**Net spin moment per atom and lattice parameter c for crystals of space group Cmce that contain germanium**

Below are 10 crystals of space group Cmce that contain germanium with their net spin moment per atom and lattice parameter c. All values come from PBE+U calculations run in VASP.

<table>
<tr><th>crystal</th><th>net moment per atom (μB)</th><th>c (Å)</th></tr>
<tr><td>Eu2Pd5Ge4</td><td>1.299</td><td>5.914</td></tr>
<tr><td>EuGeN2</td><td>1.750</td><td>7.290</td></tr>
<tr><td>EuY4Si2Ge2</td><td>0.000</td><td>7.675</td></tr>
<tr><td>Gd2Al3Ge4</td><td>0.000</td><td>7.903</td></tr>
<tr><td>Gd5Ge2Sb2</td><td>4.210</td><td>7.973</td></tr>
<tr><td>Gd5Ge2Sn2</td><td>4.054</td><td>7.987</td></tr>
<tr><td>Eu2Al2GaGe4</td><td>1.555</td><td>8.035</td></tr>
<tr><td>Gd2Ga3Ge4</td><td>0.000</td><td>8.083</td></tr>
<tr><td>Eu5Ge2Bi2</td><td>4.018</td><td>8.418</td></tr>
<tr><td>Eu2Ge4Sn3</td><td>1.581</td><td>8.819</td></tr>
</table>

In this set, the lattice parameter c does not follow the net spin moment per atom in any clear way.